### Calculated maximum shift of a host atom and outward shift of the neighbours of point defects in crystals that contain silicon

All entries are calculated values: the maximum shift of a host atom and outward shift of the neighbours of 9 point defects in crystals that contain silicon, computed with PET-OMat-S using UPET 0.3.1.

```
crystal   crystal structure                                             defect  max. shift of a host atom (Å)  mean outward shift of neighbours (Å)
Si2GeC                   Pm         Ge vacancy (site 3 of 3), cell of 23 atoms                          0.412                                -0.240
MoSiC2               P6_3mc                 C-on-Si antisite, cell of 32 atoms                          0.325                                -0.244
Nb2Si3C5               Imm2          C vacancy (site 2 of 3), cell of 29 atoms                          0.244                                -0.146
SiC                wurtzite                 C-on-Si antisite, cell of 48 atoms                          0.225                                -0.220
TiReSi                P-62m                       Ti vacancy, cell of 26 atoms                          0.180                                -0.047
Co2SiO4              spinel                       Co vacancy, cell of 27 atoms                          0.146                                 0.083
Si3N4                  P31c          N vacancy (site 1 of 4), cell of 27 atoms                          0.090                                -0.031
Si3Ge3N8               R-3m  Si-on-Ge antisite (4-fold site), cell of 28 atoms                          0.084                                -0.072
Si3Ge                  P3m1  Ge-on-Si antisite (site 6 of 9), cell of 36 atoms                          0.047                                 0.042
```

The maximum shift of a host atom ranges from 0.047 Å for the Ge-on-Si antisite in Si3Ge to 0.412 Å for the Ge vacancy in Si2GeC. A larger maximum shift of a host atom is, for most entries, accompanied by a smaller outward shift of the neighbours. One exception concerns the Co vacancy in Co2SiO4 and the Si-on-Ge antisite in Si3Ge3N8. The maximum shift of a host atom is larger for the Co vacancy in Co2SiO4 (0.146 Å) than for the Si-on-Ge antisite in Si3Ge3N8 (0.084 Å), whereas the outward shift of the neighbours is larger for the Co vacancy in Co2SiO4 (0.083 Å) than for the Si-on-Ge antisite in Si3Ge3N8 (-0.072 Å). The mean maximum shift of a host atom is 0.301 Å for the 4 crystals that contain carbon and 0.109 Å for all other crystals in the table.